# Crystals of space group P4_2/mnm: Young's modulus and elastic constant C33

The table below lists the calculated Young's modulus and elastic constant C33 of 8 crystals of space group P4_2/mnm. All values were obtained with CHGNet 0.3.0 in the chgnet package.

```
crystal  Young's modulus (GPa)  C33 (GPa)
GeO2                     252.3        444
SiO2                     363.5        485
Ga2MoO6                  168.3        316
TiO2                     236.1        388
In2MoO6                  113.3        255
HfO2                     224.1        381
Al2MoO6                  224.7        368
SnO2                     147.1        296
```

When the crystals are compared pairwise, the one with the higher elastic constant C33 mostly has the higher Young's modulus too. Not every pair follows the rule. For HfO2 the elastic constant C33 is 381 GPa and for Al2MoO6 it is 368 GPa, yet the Young's modulus of HfO2 (224.1 GPa) is lower than that of Al2MoO6 (224.7 GPa).